Computed outward shift of the neighbours, maximum shift of a host atom and maximum gap near the Fermi level of point defects in crystals that contain silicon

The table lists the outward shift of the neighbours, maximum shift of a host atom and maximum gap near the Fermi level of 9 point defects in crystals that contain silicon, calculated with PBE in VASP 6.6.1.

| crystal | crystal structure | defect | mean outward shift of neighbours (Å) | max. shift of a host atom (Å) | max. gap near the Fermi level (eV) |
|---|---|---|---|---|---|
| Mg2TiSiO6 | R3 | Mg vacancy (site 2 of 2), cell of 39 atoms | 0.100 | 0.176 | 3.24 |
| SiC | P6_3mc | C vacancy (site 1 of 2), cell of 31 atoms | 0.035 | 0.060 | 0.86 |
| MgZnSi2N4 | Pc | N vacancy (site 4 of 4), cell of 31 atoms | 0.024 | 0.130 | 1.68 |
| Si | I-43m | Si vacancy (site 3 of 4), cell of 45 atoms | -0.071 | 0.198 | 0.25 |
| Si2GeN4 | P2_1/m | N vacancy (site 2 of 4), cell of 27 atoms | -0.072 | 0.228 | 1.33 |
| Si5Sn | P31m | Si-on-Sn antisite, cell of 36 atoms | -0.173 | 0.188 | 0.33 |
| LaNbSi2O8 | I-4m2 | Si vacancy (site 2 of 2), cell of 35 atoms | -0.204 | 0.538 | 1.32 |
| Si5SnC6 | P3m1 | C-on-Si antisite (site 4 of 5), cell of 36 atoms | -0.217 | 0.260 | 0.61 |
| SiO2 | Cm | O vacancy (site 13 of 14), cell of 35 atoms | -0.296 | 0.303 | 5.30 |

The outward shift of the neighbours and the maximum shift of a host atom largely move in opposite directions. The Mg vacancy in Mg2TiSiO6 breaks the pattern relative to the C vacancy in SiC. Its outward shift of the neighbours is larger (0.100 Å against 0.035 Å), and still its maximum shift of a host atom is larger (0.176 Å against 0.060 Å). The outward shift of the neighbours ranges from -0.296 Å for the O vacancy in SiO2 to 0.100 Å for the Mg vacancy in Mg2TiSiO6.